Below are 9 crystals of three elements with their maximum zone-centre phonon frequency without LO shift, shear modulus and volume per atom. Every value comes from a MACE-MPA-0 calculation in MACE.

| crystal | structure | max. phonon at Γ, no LO shift (cm⁻¹) | shear modulus (GPa) | volume per atom (Å³) |
|---|---|---|---|---|
| HfV3Se8 | P1 | 216.51 | 23.46 | 20.59 |
| CsV2P2 | I4/mmm | 347.69 | 26.20 | 22.42 |
| GePb6C5 | P31m | 403.42 | 33.09 | 20.78 |
| Ni3Sn2Sb2 | C2/m | 219.57 | 41.06 | 18.68 |
| Al4AsP3 | Cm | 411.71 | 42.62 | 21.27 |
| Ru2AsP | Pmc2_1 | 419.14 | 56.26 | 14.70 |
| TaWSi2 | Pmc2_1 | 399.59 | 78.86 | 14.66 |
| MgNiO2 | Fd-3m | 515.70 | 104.61 | 9.67 |
| Al5CoRu4 | P4/mmm | 330.84 | 118.32 | 13.25 |

There is a tendency for the shear modulus to be lower in crystals whose volume per atom is larger. Compare Al4AsP3 with HfV3Se8: a larger volume per atom for Al4AsP3 (21.27 Å³ against 20.59 Å³) comes with a higher shear modulus (42.62 GPa against 23.46 GPa). CsV2P2 has the largest volume per atom in the table, 22.42 Å³, and MgNiO2 has the smallest, at 9.67 Å³.